**Point defects in crystals that contain hafnium: maximum shift of a host atom, defect formation energy and maximum gap near the Fermi level**

We calculated the maximum shift of a host atom, defect formation energy and maximum gap near the Fermi level of 10 point defects in crystals that contain hafnium. The method was PBE, and the program was VASP.

```
crystal	crystal structure	defect	max. shift of a host atom (Å)	defect formation energy (eV)	max. gap near the Fermi level (eV)
MgHf2ZnO6	R3	Hf vacancy (site 2 of 2), cell of 39 atoms	3.0	15.632	4.2
HfGeO4	I4_1/a	O vacancy, cell of 23 atoms	0.3	3.832	2.9
BaSrHf2O6	P4/mmm	O vacancy (site 1 of 2), cell of 29 atoms	0.2	6.540	2.6
Hf3Si3N8	R3	Si vacancy, cell of 27 atoms	1.0	7.224	2.3
ZrHfO4	Pc	Hf interstitial, cell of 25 atoms	0.3	4.989	2.2
ZrHfPb2O6	R3m	O vacancy (3-fold site), cell of 29 atoms	0.4	5.037	1.6
HfGeSn2O8	Imm2	O vacancy (site 2 of 4), cell of 35 atoms	0.4	4.028	1.3
BaHf2PbO6	Pmm2	Ba interstitial, cell of 31 atoms	3.2	2.423	1.1
HfSnO4	Cmmm	O vacancy (next to 1 Hf and 2 Sn), +1.6% biaxial strain in the (100) plane, cell of 23 atoms	0.2	4.225	0.6
Hf2NiPtGe2	P-4m2	Ni-on-Pt antisite, cell of 24 atoms	0.1	0.761	0.3
```

The maximum gap near the Fermi level of the Hf vacancy in MgHf2ZnO6 is the largest in this set, at 4.2 eV. At the other end, the Ni-on-Pt antisite in Hf2NiPtGe2 has a maximum gap near the Fermi level of 0.3 eV. Crystals with a higher defect formation energy tend to have a larger maximum gap near the Fermi level. The trend is not strict. Compare the O vacancy in ZrHfPb2O6 with the O vacancy in HfGeO4. The defect formation energy is 5.037 eV for the O vacancy in ZrHfPb2O6 and 3.832 eV for the O vacancy in HfGeO4. The maximum gap near the Fermi level, however, is 1.6 eV for the O vacancy in ZrHfPb2O6 and 2.9 eV for the O vacancy in HfGeO4, so that of the O vacancy in ZrHfPb2O6 is smaller. The defect energies refer to neutral defects. Atoms are taken from or given to the pure elements.